### How crystals of space group P2/m that contain aluminium compare: bulk modulus, Poisson's ratio and mean nearest-neighbour distance

SevenNet was used to compute the bulk modulus, Poisson's ratio and mean nearest-neighbour distance of 7 crystals of space group P2/m that contain aluminium with SevenNet-0. The table collects the results.

```
crystal      bulk modulus (GPa)  Poisson's ratio  mean nearest-neighbour distance (Å)
Ca4Li7Al                   20.6             0.31                                3.077
Ca4Li5Al3                  26.2             0.30                                3.028
Al2WMo3                   197.5             0.45                                2.661
Al3Cu5                    133.0             0.38                                2.566
Mn3Al6NiCu2               108.9             0.33                                2.550
Al3Co2CuRu2               158.0             0.33                                2.516
Al5CoCu3                   85.9             0.36                                2.406
```

The bulk modulus ranges from 20.6 GPa for Ca4Li7Al up to 197.5 GPa for Al2WMo3. Sort the crystals by Poisson's ratio, and the bulk modulus mostly climbs along with it. The tendency does not hold for Al5CoCu3 and Al3Co2CuRu2. With 0.36 against 0.33, Al5CoCu3 has the higher Poisson's ratio, but with 85.9 GPa against 158.0 GPa, its bulk modulus is lower.